# Table of effective electron mass and mean nearest-neighbour distance for crystals that contain tellurium

This entry collects the effective electron mass and mean nearest-neighbour distance of 11 crystals that contain tellurium. The values are results of PBEsol calculations performed with VASP.

\begin{tabular}{lrrr}
\hline
crystal & structure & electron mass (mₑ) & mean nearest-neighbour distance (Å) \\
\hline
NaAl2AgTe4 & I-4 & 0.1 & 2.69 \\
Cd4TeSe2S & Pm & 0.1 & 2.60 \\
Mg6Te3Se2S & Pm & 0.2 & 2.59 \\
Zn3BeTe4 & R3m & 0.1 & 2.55 \\
Zn4TeSe3 & Amm2 & 0.1 & 2.46 \\
Zn6Te3SeS2 & P31m & 0.1 & 2.42 \\
MgZn2TeS2 & P3m1 & 0.1 & 2.41 \\
AlCuTeS & I2\_12\_12\_1 & 0.2 & 2.37 \\
Ca2TeO5 & C2/c & 0.5 & 2.03 \\
LiLaTe2O8 & I-4 & 0.5 & 1.95 \\
Ca2WTeO8 & I-4 & 1.1 & 1.92 \\
\hline
\end{tabular}

At the upper end of the range in mean nearest-neighbour distance stands NaAl2AgTe4, with 2.69 Å. At the lower end stands Ca2WTeO8, with 1.92 Å. The mean nearest-neighbour distance generally decreases as the effective electron mass increases. Where the effective electron mass is larger, the mean nearest-neighbour distance is for the most part smaller. Compare Mg6Te3Se2S and MgZn2TeS2: the effective electron mass is larger for Mg6Te3Se2S (0.2 mₑ against 0.1 mₑ), whereas the mean nearest-neighbour distance of Mg6Te3Se2S is larger (2.59 Å against 2.41 Å). This does not follow the tendency.